**Calculated densities for crystals of two elements**

Using VASP 6.6.1 with PBE, the densities were calculated for 16 crystals of two elements. The table shows the results. Only the formula is needed for the mean atomic mass, so it does not depend on the calculations.

```
crystal     structure  mean atomic mass (u)  density (g/cm³)
BSe2      cubic Laves                  56.3             4.34
CaSn4           Pm-3m                 103.0             4.52
MgH2           Cmc2_1                   8.8             1.49
Na2Hg          P6/mmm                  82.2             5.04
MgTe2          P4/mmm                  93.2             5.04
GeP3           P4/mmm                  41.4             4.43
La2S           I4/mmm                 103.3             5.85
Ti3B2            R-3m                  33.0             4.08
Nb8H            I-4m2                  82.7             8.17
Cr2Pd    antifluorite                  70.1             7.42
BeBr        CsCl type                  44.5             4.37
MoS           WC type                  64.0             7.28
Al2W3            R-3m                 121.1            12.77
Sc3C       Cu3Au type                  36.7             3.75
AlAs3        P6_3/mmc                  62.9             5.44
Mo3P4           P-43m                  58.8             5.61
```

- The density ranges from 1.49 g/cm³ for MgH2 to 12.77 g/cm³ for Al2W3.
- A higher density mostly goes with a higher mean atomic mass in this table.
- Compare MoS with CaSn4. The density of MoS is higher (7.28 g/cm³ against 4.52 g/cm³), while its mean atomic mass is lower (64.0 u against 103.0 u).
- The volume per atom of CaSn4 is 37.85 Å³, compared with 14.60 Å³ for MoS. That is why CaSn4 ends up less dense even with its heavier atoms, because density is mean atomic mass divided by volume per atom.
- Likewise, Nb8H does not fit the pattern when set beside La2S. Its density is higher (8.17 g/cm³ against 5.85 g/cm³), yet the mean atomic mass of Nb8H is lower than that of La2S, 82.7 u against 103.3 u.
- Density is mean atomic mass over volume per atom. So even though La2S has heavier atoms than Nb8H, their larger volume, 29.32 Å³ per atom against 16.81 Å³, makes it the less dense of the two.

With PBE, volumes usually come out slightly larger than measured, which makes the densities slightly too low.